The outward shift of the neighbours and maximum shift of a host atom of 16 point defects in crystals that contain arsenic were computed with MACE, using MACE-MPA-0, and are shown in the following table.

| crystal | crystal structure | defect | mean outward shift of neighbours (Å) | max. shift of a host atom (Å) |
|---|---|---|---|---|
| Ca3AsCl3 | Pm-3m | Cl vacancy, cell of 27 atoms | 0.134 | 0.134 |
| GaIn3As2P2 | Pm | In-on-Ga antisite, cell of 32 atoms | 0.127 | 0.132 |
| RuSbAs | Pmn2_1 | Sb vacancy, −1% biaxial strain in the (010) plane, cell of 23 atoms | 0.120 | 0.183 |
| Cu3AsS4 | P-43m | As-on-S antisite, cell of 32 atoms | 0.086 | 0.136 |
| AlAs | zinc blende | As-on-Al antisite, cell of 32 atoms | 0.063 | 0.063 |
| ZrHfAs4 | Pmn2_1 | As vacancy (next to 2 As, 2 Hf and 3 Zr), cell of 23 atoms | 0.016 | 0.137 |
| Mg10InAs | Amm2 | Mg vacancy (site 3 of 7), cell of 35 atoms | −0.047 | 0.332 |
| GaInAs2 | R3m | As-on-In antisite (site 2 of 2), cell of 32 atoms | −0.048 | 0.071 |
| CaHfAs2 | R-3m | Hf vacancy, −0.5% biaxial strain in the (0001) plane, cell of 27 atoms | −0.066 | 0.084 |
| Al2SbAs | R3m | As-on-Sb antisite, cell of 28 atoms | −0.153 | 0.159 |
| GaIn2As3 | I-4m2 | Ga vacancy, cell of 29 atoms | −0.173 | 0.182 |
| AlInAs2 | P-4m2 | Al vacancy, −2.4% biaxial strain in the (001) plane, cell of 31 atoms | −0.228 | 0.228 |
| BaFe2As2 | I4/mmm | As vacancy, cell of 24 atoms | −0.241 | 0.247 |
| In7As5P2 | R3m | In vacancy (site 2 of 7), cell of 41 atoms | −0.287 | 0.331 |
| In3AsP2 | P3m1 | In vacancy (next to 3 As and 1 P), cell of 23 atoms | −0.292 | 0.348 |
| Al8SbAs7 | C2 | Al vacancy (site 2 of 4), cell of 31 atoms | −0.325 | 0.839 |

There is a tendency for the outward shift of the neighbours to be smaller when the maximum shift of a host atom is larger. One exception is the Sb vacancy in RuSbAs. Its maximum shift of a host atom is larger than that of the Hf vacancy in CaHfAs2 (0.183 Å against 0.084 Å), and still its outward shift of the neighbours, at 0.120 Å, is larger than that of the Hf vacancy in CaHfAs2, at −0.066 Å. Although the Mg vacancy in Mg10InAs and the In vacancy in In7As5P2 agree closely in maximum shift of a host atom (0.332 Å, 0.331 Å), they differ clearly in outward shift of the neighbours (−0.047 Å, −0.287 Å). The maximum shift of a host atom ranges from 0.063 Å for the As-on-Al antisite in AlAs to 0.839 Å for the Al vacancy in Al8SbAs7. The mean maximum shift of a host atom is 0.394 Å for the 3 crystals that contain antimony and 0.187 Å for all others.